# Computed values of distance to the site's neighbours and change in volume per atom: point defects in crystals that contain selenium

Listed below are 7 point defects in crystals that contain selenium with their distance to the site's neighbours and change in volume per atom, as obtained from MACE-MPA-0+D3(BJ) calculations in MACE.

```
crystal	crystal structure	defect	mean distance to neighbours (Å)	change in volume (%)
WSnSeS3	P3m1	P-doped, cell of 24 atoms	2.433	-2.65
Ga2SeS	R3m	Cl-doped, cell of 28 atoms	2.468	-1.26
WMoSeS3	P3m1	3.7% P	2.412	-0.24
ZnCdSeS	P3m1	P-doped, cell of 36 atoms	2.411	0.15
In5AgSe4S4	P-42m	Zr-doped, cell of 28 atoms	2.503	0.23
WMoSe4	P-3m1	16.7% Nb	2.574	0.45
MoSeS	Cm	I-doped, cell of 24 atoms	2.745	4.56
```

A larger change in volume per atom mostly goes with a larger distance to the site's neighbours in this set. An exception is P-doped ZnCdSeS: its change in volume per atom is larger than that of P-doped WSnSeS3 (0.15 % against -2.65 %), but its distance to the site's neighbours is smaller (2.411 Å against 2.433 Å).